Listed here are 14 films with (110) faces together with their density of states near the Fermi level and work function, each obtained from an r2SCAN+rVV10 calculation in VASP 6.6.1. All structures were first relaxed with PBEsol, and the properties were then calculated on those geometries.

| crystal | crystal structure | film | DOS within 0.2 eV of the Fermi level (states/eV per atom) | work function (eV) |
|---|---|---|---|---|
| AlIr(110) | CsCl type | 19.0 Å | 0.21 | 5.14 |
| Ni2IrRuSi4(110) | – | 8 Å, Ir at the surface | 0.46 | 5.07 |
| Ni2SiGe(110) | Pmc2_1 | 8.7 Å | 0.34 | 4.80 |
| NbAlRu2(110) | Heusler | 6.5 Å | 0.68 | 4.61 |
| MnRh(110) | CsCl type | 12.7 Å | 0.83 | 4.52 |
| MnNi2Sn(110) | Heusler | 8.4 Å | 0.57 | 4.51 |
| MnNi2Sb(110) | Heusler | 8.4 Å | 0.57 | 4.44 |
| W6C5(110) | C2/m | 8.7 Å | 0.33 | 4.43 |
| Al3Ga5In2Au5(110) | – | 11 Å, In at the surface | 0.31 | 4.42 |
| Mg2Al3Ga5Au5(110) | – | 11 Å, Mg at the surface | 0.36 | 4.31 |
| In4Cu(110) | Ccce | 11.0 Å | 0.36 | 4.22 |
| LiMgGa4Ir2(110) | – | 8 Å, Mg at the surface | 0.43 | 3.96 |
| NaBi(110) | P4/mmm | 12.0 Å | 0.51 | 3.65 |
| LaAlGe(110) | – | 8 Å, Al at the surface | 0.47 | 3.65 |

Plotted against each other, the density of states near the Fermi level and the work function of these crystals scatter without a clear trend. Separating out the 4 crystals that contain nickel gives a mean work function of 4.71 eV for that group and 4.29 eV for the remainder.